# Crystals of two elements: density and minimum direct gap

What follows is a table of 12 crystals of two elements. The density and minimum direct gap in it were calculated at the HSE06 level with the unnamed plane-wave code.

```
crystal     structure  density (g/cm³)  minimum direct gap (eV)
Mg3N2            R-3c              2.8                     2.34
Mg3N2        P6_3/mmc              2.7                     2.53
Li3N        ReO3 type              1.0                     2.64
HgSe           P3_221              7.9                     2.13
In2Se3         I4_1md              4.4                     2.28
HgTe           P3_221              8.2                     1.50
Cu3As       ReO3 type              4.5                     1.72
Mg2Si    antifluorite              2.0                     2.53
SrC2             C2/m              3.2                     3.99
Ga2S3              Cc              3.5                     2.92
YS2              C2/m              3.7                     3.15
PbTe        rock salt              8.0                     1.18
```

On the whole, density and minimum direct gap move in opposite directions here. Where the density is higher, the minimum direct gap is usually smaller. YS2 and Mg3N2 (P6_3/mmc) go against the trend. The density is higher for YS2 (3.7 g/cm³ versus 2.7 g/cm³), but the minimum direct gap of YS2 (3.15 eV) is larger than that of Mg3N2 (P6_3/mmc) (2.53 eV).